**Crystals that contain zinc with their calculated density and mean nearest-neighbour distance**

For each of 9 crystals that contain zinc, the table shows the density and mean nearest-neighbour distance. These figures were computed with PET-OMat-S, using UPET.

<table>
<tr><th>crystal</th><th>density (g/cm³)</th><th>mean nearest-neighbour distance (Å)</th></tr>
<tr><td>Mn3Zn2Tl (P4/mmm)</td><td>8.738</td><td>2.69</td></tr>
<tr><td>ZnGa2As2 (Cmmm)</td><td>5.956</td><td>2.68</td></tr>
<tr><td>CdZnS2 (R-3m)</td><td>5.373</td><td>2.62</td></tr>
<tr><td>Zr4ZnAlC2 (P-6m2)</td><td>5.773</td><td>2.48</td></tr>
<tr><td>Mg3Zn3Se5S (Cm)</td><td>3.909</td><td>2.48</td></tr>
<tr><td>Mg2ZnCd2Se2S3 (Cm)</td><td>3.936</td><td>2.48</td></tr>
<tr><td>MgZn2CdS4 (Cm)</td><td>3.674</td><td>2.40</td></tr>
<tr><td>ZnCrAlS4 (Imma)</td><td>3.565</td><td>2.37</td></tr>
<tr><td>CaZnCd2F8 (Immm)</td><td>4.388</td><td>2.15</td></tr>
</table>

The density mostly follows the mean nearest-neighbour distance. A larger mean nearest-neighbour distance usually comes with a higher density. Not every crystal fits. Mg3Zn3Se5S has the larger mean nearest-neighbour distance (2.48 Å, against 2.15 Å for CaZnCd2F8) but the lower density (3.909 g/cm³, against 4.388 g/cm³). The density ranges from 3.565 g/cm³ for ZnCrAlS4 to 8.738 g/cm³ for Mn3Zn2Tl.